Results for crystals of space group C222 that contain arsenic: lattice parameter c, bulk modulus, shear modulus and lattice parameter b

The table lists the lattice parameter c, bulk modulus, shear modulus and lattice parameter b of 10 crystals of space group C222 that contain arsenic, calculated with PET-OMAD-S in UPET.

| crystal | c (Å) | bulk modulus (GPa) | shear modulus (GPa) | b (Å) |
|---|---|---|---|---|
| Ga6AsP5 | 5.4733 | 75 | 43.51 | 16.424 |
| Al6AsP5 | 5.5039 | 80 | 41.48 | 16.512 |
| Ga6SbAsP4 | 5.5799 | 71 | 40.25 | 16.782 |
| Al6SbAsP4 | 5.6126 | 73 | 37.23 | 16.849 |
| Ga4Cu2AsPSe4 | 5.5569 | 69 | 31.05 | 16.654 |
| AlIn4BAs6 | 5.7758 | 64 | 30.87 | 17.592 |
| AlGa2In3As6 | 5.9108 | 59 | 29.07 | 17.598 |
| In6SbAsP4 | 6.0141 | 57 | 26.17 | 18.089 |
| In4Cu2AsPSe4 | 5.8958 | 59 | 23.02 | 17.246 |
| Sc4Cu2AsPSe4 | 5.8622 | 66 | 8.09 | 17.041 |

The extremes of bulk modulus are 80 GPa for Al6AsP5 and 57 GPa for In6SbAsP4. The lattice parameter c and the bulk modulus tend to move in opposite directions. Where the lattice parameter c is larger, the bulk modulus is mostly lower. Compare Al6SbAsP4 and Ga4Cu2AsPSe4. The lattice parameter c is 5.6126 Å for Al6SbAsP4 and 5.5569 Å for Ga4Cu2AsPSe4, and the bulk modulus is 73 GPa for Al6SbAsP4 and 69 GPa for Ga4Cu2AsPSe4. The crystal with the larger lattice parameter c thus has the higher bulk modulus, against the tendency. The 4 crystals that contain indium have a mean bulk modulus of 60 GPa. The others average 72 GPa.